The table covers 12 crystals of space group Cm. Their band gap and effective electron mass were obtained from calculations with RPBE in SIESTA 5.4.2. All calculations start from structures previously relaxed with PBE. The column for mean atomic mass is derived from the formula alone.

| crystal | mean atomic mass (u) | band gap (eV) | electron mass (mₑ) |
|---|---|---|---|
| Al2Ga2InSb5 | 91.7 | 0.4 | 0.03 |
| Si3Ge | 39.2 | 0.4 | 0.26 |
| Al4Ga4As5PN2 | 51.3 | 0.5 | 0.10 |
| Na3Li2Ag3Se4 | 60.2 | 0.5 | 0.21 |
| Na3Ag3Au2Se4 | 91.9 | 0.8 | 0.41 |
| MnHgS2 | 79.9 | 0.9 | 0.18 |
| K2Na3Ag3Se4 | 65.6 | 1.1 | 0.26 |
| YAl2In2N5 | 44.3 | 1.3 | 0.23 |
| Al2B2PN3 | 18.6 | 1.8 | 0.50 |
| Al2GaInO6 | 33.5 | 2.3 | 0.30 |
| Sc2TiSiO7 | 25.3 | 4.0 | 3.14 |
| ZnBe5O6 | 17.2 | 4.2 | 0.56 |

The mean band gap is 3.5 eV for the 3 crystals that contain oxygen and 0.9 eV for all others. Where the effective electron mass is larger, the band gap is usually larger too. Compare Si3Ge and MnHgS2: effective electron mass 0.26 mₑ and 0.18 mₑ, band gap 0.4 eV and 0.9 eV. Despite the larger effective electron mass, Si3Ge has the smaller band gap.